We have now completed MACE-MPA-0 calculations in MACE for 14 crystals of space group P4/mmm, and the table below gives the resulting formation energy, bulk modulus and longitudinal speed of sound for each of them.

| crystal | formation energy (eV/atom) | bulk modulus (GPa) | longitudinal speed of sound (km/s) |
|---|---|---|---|
| ZrVCN | −1.00 | 266.13 | 8.473 |
| NbVMo2 | −0.08 | 241.82 | 6.091 |
| AlGaFe2Co4 | −0.29 | 214.29 | 6.621 |
| V2MnFe | −0.24 | 210.71 | 6.713 |
| Al2CuRu3 | −0.28 | 206.96 | 6.336 |
| NbCo6Mo | −0.03 | 205.64 | 6.028 |
| Ca2TiRuO6 | −2.53 | 176.46 | 7.696 |
| Ba2LaTi3O8 | −3.16 | 140.07 | 6.339 |
| Ba3Nb2SnO9 | −2.72 | 130.17 | 5.920 |
| Pb2SeS | −0.55 | 46.52 | 3.190 |
| BaSrBiSb5 | −0.42 | 43.63 | 2.846 |
| SrMgTe2 | −1.19 | 37.40 | 3.859 |
| Ca2SnPBr3 | −1.41 | 32.44 | 3.799 |
| CsTlIBr2 | −1.19 | 16.30 | 2.244 |

There is a general tendency for the bulk modulus to be higher where the longitudinal speed of sound is higher, even if not every crystal follows it. Against this trend, Ca2TiRuO6 combines a higher longitudinal speed of sound than NbVMo2 (7.696 km/s versus 6.091 km/s) with a bulk modulus that is lower (176.46 GPa versus 241.82 GPa). Of all the entries, ZrVCN shows the highest bulk modulus, namely 266.13 GPa, and CsTlIBr2 the lowest, namely 16.30 GPa.